### Data brief on crystals of space group P4/mmm: density and mean nearest-neighbour distance

Below are the density and mean nearest-neighbour distance of 12 crystals of space group P4/mmm, each calculated with PBEsol using Quantum ESPRESSO 7.5.

| crystal | density (g/cm³) | mean nearest-neighbour distance (Å) |
|---|---|---|
| HfVCN | 10.1 | 2.141 |
| CaSn2PbO6 | 7.3 | 2.183 |
| ZnCdO2 | 7.5 | 2.256 |
| Mn3NiAs | 5.9 | 2.359 |
| Co3Pd | 10.2 | 2.464 |
| CaCuSe2 | 4.9 | 2.567 |
| K2CuBr4 | 3.4 | 2.673 |
| CsLiF2 | 3.6 | 2.725 |
| InAgRe2 | 15.2 | 2.726 |
| ScPbS2 | 6.1 | 2.781 |
| NbZn | 8.5 | 2.793 |
| Y2SbP | 5.4 | 2.938 |

I find the highest density for InAgRe2 (15.2 g/cm³) and the lowest for K2CuBr4 (3.4 g/cm³). The density does not follow the mean nearest-neighbour distance in any clear way here.